Below are r2SCAN values of net spin moment per atom and degree of spin polarisation near the Fermi level for 13 crystals that contain iron, all calculated with VASP 6.6.1. Before the property calculations, each structure was relaxed with PBE.

```
crystal      structure  net moment per atom (μB)  degree of spin polarisation (%)
MnFe6Pt           Cmmm                       2.5                             56.6
MnFeCo            I4mm                       2.5                             42.8
MnFe4Co3          Cmm2                       2.4                             35.9
Fe3Co2Pd        P4/mmm                       2.2                             45.3
Fe5Cu3          I4/mmm                       1.7                             57.5
Fe2PdPt           P4mm                       1.7                             43.0
FePt              R-3m                       1.7                             57.8
Fe2Co3Ni3        P-4m2                       1.6                             61.6
Fe2Ni3Pd2Pt       Pmm2                       1.2                             46.7
FeHI          P6_3/mmc                       1.1                             75.2
NdFeAgSi3        P-6m2                       0.8                              7.6
BaSrFeBiSe6      F-43m                       0.4                             30.0
YFe2B2          I4/mmm                       0.4                             44.3
```

Of all entries, FeHI has the highest degree of spin polarisation near the Fermi level, at 75.2 %, and NdFeAgSi3 the lowest degree of spin polarisation near the Fermi level, at 7.6 %. The table shows no clear relation between degree of spin polarisation near the Fermi level and net spin moment per atom.